### Computed density of states near the Fermi level and work function: films that contain germanium

The table lists density of states near the Fermi level and work function for 9 films that contain germanium, calculated with PBE in GPAW. These calculations use structures relaxed with LDA.

```json
[
  {"crystal": "Pt2SiGe(100)", "crystal structure": "Pmn2_1", "film": "7.2 Å", "DOS within 0.2 eV of the Fermi level (states/eV per atom)": 0.40, "work function (eV)": 4.8},
  {"crystal": "PtIrGe2(100)", "crystal structure": "Pmn2_1", "film": "9.1 Å", "DOS within 0.2 eV of the Fermi level (states/eV per atom)": 0.49, "work function (eV)": 4.8},
  {"crystal": "Si4Ge3C(010)", "crystal structure": "Cm", "film": "9.2 Å", "DOS within 0.2 eV of the Fermi level (states/eV per atom)": 0.26, "work function (eV)": 4.7},
  {"crystal": "Ni4Si3Ge(100)", "crystal structure": "–", "film": "10 Å, Ge at the surface", "DOS within 0.2 eV of the Fermi level (states/eV per atom)": 0.42, "work function (eV)": 4.6},
  {"crystal": "NiGe(100)", "crystal structure": "Pnma", "film": "7.9 Å", "DOS within 0.2 eV of the Fermi level (states/eV per atom)": 0.53, "work function (eV)": 4.6},
  {"crystal": "Cu3Pt3Ge2Sn4(10-10)", "crystal structure": "–", "film": "11 Å, Ge at the surface", "DOS within 0.2 eV of the Fermi level (states/eV per atom)": 0.49, "work function (eV)": 4.5},
  {"crystal": "Ti2Si3Ge(010)", "crystal structure": "–", "film": "8 Å, Ge at the surface", "DOS within 0.2 eV of the Fermi level (states/eV per atom)": 0.55, "work function (eV)": 4.5},
  {"crystal": "W2MoSi5Ge(010)", "crystal structure": "Fmm2", "film": "6.8 Å", "DOS within 0.2 eV of the Fermi level (states/eV per atom)": 0.72, "work function (eV)": 4.3},
  {"crystal": "CaGe(001)", "crystal structure": "Cmcm", "film": "3.9 Å", "DOS within 0.2 eV of the Fermi level (states/eV per atom)": 1.11, "work function (eV)": 2.9}
]
```

The highest density of states near the Fermi level belongs to CaGe(001) (1.11 states/eV per atom), the lowest to Si4Ge3C(010) (0.26 states/eV per atom). Where the density of states near the Fermi level is higher, the work function is usually smaller. One case against the tendency is PtIrGe2(100) versus Si4Ge3C(010): density of states near the Fermi level 0.49 states/eV per atom against 0.26 states/eV per atom, but work function 4.8 eV against 4.7 eV, so the work function of PtIrGe2(100) is larger.